Density of states near the Fermi level and mean nearest-neighbour distance of crystals of space group Fmmm

We calculated density of states near the Fermi level and mean nearest-neighbour distance for 11 crystals of space group Fmmm. The method was PBE, and the program was Quantum ESPRESSO.

```
crystal,DOS within 0.2 eV of the Fermi level (states/eV per atom),mean nearest-neighbour distance (Å)
W5Mo2,0.493,2.750
TaMo4,0.531,2.730
AgW2,0.724,2.725
VMo4,0.555,2.669
Fe2Co,0.613,2.453
NbReB,0.673,2.389
MnFeB,0.955,2.143
GeSn,0.401,2.727
TaW6,0.392,2.748
FeCo7,1.055,2.476
FeMo2,0.689,2.611
```

Sorting by the mean nearest-neighbour distance roughly sorts the crystals by the density of states near the Fermi level in reverse. AgW2 and Fe2Co go against the tendency. The mean nearest-neighbour distance is larger for AgW2, at 2.725 Å against 2.453 Å. Its density of states near the Fermi level is still higher, at 0.724 states/eV per atom against 0.613 states/eV per atom. Consider Fe2Co and FeCo7. Their mean nearest-neighbour distance is almost equal, at 2.453 Å and 2.476 Å. Their density of states near the Fermi level is not, at 0.613 states/eV per atom and 1.055 states/eV per atom. The mean density of states near the Fermi level is 0.828 states/eV per atom among the 4 crystals that contain iron. It is 0.538 states/eV per atom among the others.